Ionisation energy, electron affinity and band gap of films that contain sulfur

Here we look at 11 films that contain sulfur. For each one, the ionisation energy, electron affinity and band gap were computed with PBE+D3(BJ), using GPAW 26.7.0, and the results are collected in the table. Before these calculations, the crystal structures had been relaxed with a different method, PBEsol.

```
crystal,crystal structure,film,ionisation energy (eV),electron affinity (eV),band gap (eV)
Na2CdSnS4(001),I-42m,13.1 Å,6.19,5.4,0.7
LiGaS2(10-10),P-3m1,12.2 Å,6.23,4.7,1.5
Na4Ag2S3(111),–,"11 Å, Ag at the surface",5.32,4.6,0.8
In2CuAgS4(100),I-4,8.4 Å,4.94,4.2,0.8
ZnCdSeS(11-20),R3m,10.0 Å,5.70,4.0,1.7
LiSbS2(001),C2/c,5.5 Å,4.63,3.9,0.7
Zn3Se2S(100),Cmc2_1,11.7 Å,5.88,3.7,2.2
BeCdSeS(11-20),R3m,5.8 Å,5.98,3.6,2.3
ZnS(110),zinc blende,5.7 Å,6.01,3.6,2.4
Cd2SeS(11-20),P3m1,4.2 Å,5.97,3.5,2.5
NaBiS2(11-20),R-3m,8.0 Å,4.79,3.0,1.8
```

If we take only the crystals that contain selenium, there are 4 of them, and their mean band gap is 2.2 eV. The remaining ones come to 1.2 eV. Sort the rows by band gap and the electron affinity mostly drops as you go, so a larger band gap usually means a smaller electron affinity. LiGaS2(10-10) and LiSbS2(001) run against this tendency. LiGaS2(10-10) has the larger band gap of the two (1.5 eV and 0.7 eV), while its electron affinity is larger (4.7 eV and 3.9 eV).